Computed formation energy and effective hole mass for a set of crystals of space group P-3m1

This step of the workflow collects the formation energy and effective hole mass of 8 crystals of space group P-3m1, each calculated with PBEsol using VASP.

| crystal | formation energy (eV/atom) | hole mass (mₑ) |
|---|---|---|
| LiSbTe2 | -0.44 | 0.271 |
| SrCa2Te3 | -1.68 | 0.309 |
| SrCa2P2 | -1.14 | 0.675 |
| MgBe2N2 | -1.17 | 0.743 |
| Mg4ZnSnO6 | -2.20 | 1.463 |
| Nb2SnPb3O9 | -1.88 | 1.467 |
| Sr2TiGeO6 | -2.63 | 1.734 |
| LaIn2PO6 | -1.71 | 2.803 |

In this table, a larger effective hole mass mostly goes along with a lower formation energy. This does not hold for LaIn2PO6 and Mg4ZnSnO6. Although LaIn2PO6 has the larger effective hole mass of the two (2.803 mₑ against 1.463 mₑ), its formation energy is higher, at -1.71 eV/atom against -2.20 eV/atom. The highest formation energy in the table belongs to LiSbTe2 (-0.44 eV/atom), and the lowest to Sr2TiGeO6 (-2.63 eV/atom).